This table holds calculated ionisation energy, band gap, mean nearest-neighbour distance and electron affinity for 7 films that contain phosphorus. The calculations used r2SCAN and were run in the unnamed code.

| crystal | crystal structure | film | ionisation energy (eV) | band gap (eV) | mean nearest-neighbour distance (Å) | electron affinity (eV) |
|---|---|---|---|---|---|---|
| YPO4(110) | I4_1/amd | 4.9 Å | 7.6 | 5.09 | 1.664 | 2.56 |
| Al2GaAsP2(010) | Imm2 | 7.8 Å | 5.7 | 1.53 | 2.352 | 4.17 |
| CsCd4P3(11-20) | R-3m | 6.5 Å | 4.2 | 0.54 | 2.695 | 3.67 |
| BaAgP(11-20) | P6_3/mmc | 8.9 Å | 3.3 | 0.85 | 2.724 | 2.46 |
| Ga4Sb2AsP(11-20) | – | 8 Å, P at the surface | 5.0 | 1.10 | 2.448 | 3.92 |
| Cd2SiSnP4(100) | I-4 | 14.4 Å | 5.1 | 1.20 | 2.361 | 3.95 |
| MgZnBeP2(11-20) | – | 8 Å, Be at the surface | 5.1 | 1.68 | 2.274 | 3.45 |

In this set, BaAgP(11-20) has the largest mean nearest-neighbour distance and YPO4(110) the smallest mean nearest-neighbour distance, with values of 2.724 Å and 1.664 Å. The band gap and the mean nearest-neighbour distance tend to move in opposite directions in this set. Against this trend, BaAgP(11-20) has a mean nearest-neighbour distance of 2.724 Å, which is larger than the 2.695 Å of CsCd4P3(11-20), although its band gap of 0.85 eV is larger than the 0.54 eV of CsCd4P3(11-20).